The table lists the maximum zone-centre phonon frequency without LO shift, Young's modulus, mean nearest-neighbour distance and bulk modulus of 16 crystals of space group P-6m2, calculated with PET-MAD-S 1.6 in UPET.

| crystal | max. phonon at Γ, no LO shift (cm⁻¹) | Young's modulus (GPa) | mean nearest-neighbour distance (Å) | bulk modulus (GPa) |
|---|---|---|---|---|
| W4MoN5 | 500.30 | 334.4 | 2.17 | 333.00 |
| ZrMo2N3 | 635.14 | 357.6 | 2.18 | 257.88 |
| ZrHfN2 | 648.40 | 412.4 | 2.27 | 224.38 |
| Nb4AlSiN2 | 526.33 | 264.1 | 2.34 | 198.08 |
| TaNb6P7 | 403.05 | 275.6 | 2.54 | 169.71 |
| Ta2Nb3P5 | 405.09 | 276.6 | 2.54 | 168.91 |
| Zr6AlSiC4 | 617.74 | 245.5 | 2.41 | 149.70 |
| Al4P2S3 | 424.81 | 82.2 | 2.40 | 82.47 |
| Mg2Cu2AsP | 293.67 | 49.5 | 2.49 | 81.21 |
| NaNbSeS | 390.90 | 113.0 | 2.63 | 71.39 |
| ScZn2Te3H | 804.65 | 61.8 | 2.67 | 63.17 |
| Sr2Y2P2C | 415.53 | 62.2 | 2.76 | 55.23 |
| Ba2Li2CS | 420.29 | 56.1 | 2.63 | 39.68 |
| LiY6In | 294.21 | 48.6 | 3.39 | 38.45 |
| RbSr2AsI2 | 167.63 | 25.6 | 3.35 | 22.40 |
| Na8Li3InPb4 | 257.26 | 17.9 | 3.12 | 18.54 |

A higher Young's modulus tended to go with a higher bulk modulus. Sr2Y2P2C and Mg2Cu2AsP went against this tendency. Sr2Y2P2C had the higher Young's modulus (62.2 GPa against 49.5 GPa), yet its bulk modulus (55.23 GPa) was lower than that of Mg2Cu2AsP (81.21 GPa). For the 4 entries that contain nitrogen, the mean bulk modulus came to 253.34 GPa. For the others it came to 80.07 GPa.